**Crystals of space group C2/c and their computed band gaps**

The band gaps shown in the table for 9 crystals of space group C2/c are not measured but computed, using PBEsol as implemented in Quantum ESPRESSO 7.5. While the other values are calculated, the mean atomic mass simply follows from the chemical formula of each crystal.

```
crystal   mean atomic mass (u)  band gap (eV)
CaSi2O5                  22.03           5.02
BaC2S2N2                 36.21           3.80
HfMo2O8                  45.31           2.93
Pb2TeO5                  77.75           2.01
SrC2                     37.21           2.00
SbS2                     61.96           0.26
SbSe2                    93.23           0.20
Ni2Pd                    74.60           0.00
Ta2VC3                   74.81           0.00
```

A mean band gap of 3.32 eV is found for the 3 crystals that contain oxygen, against 1.04 eV for all the rest. On the whole, the mean atomic mass and the band gap move in opposite directions: where the mean atomic mass is higher, the band gap is mostly smaller, with some exceptions. Pb2TeO5 and SbS2 run against this tendency. Pb2TeO5 has the higher mean atomic mass (77.75 u against 61.96 u), while its band gap of 2.01 eV is larger than the 0.26 eV of SbS2.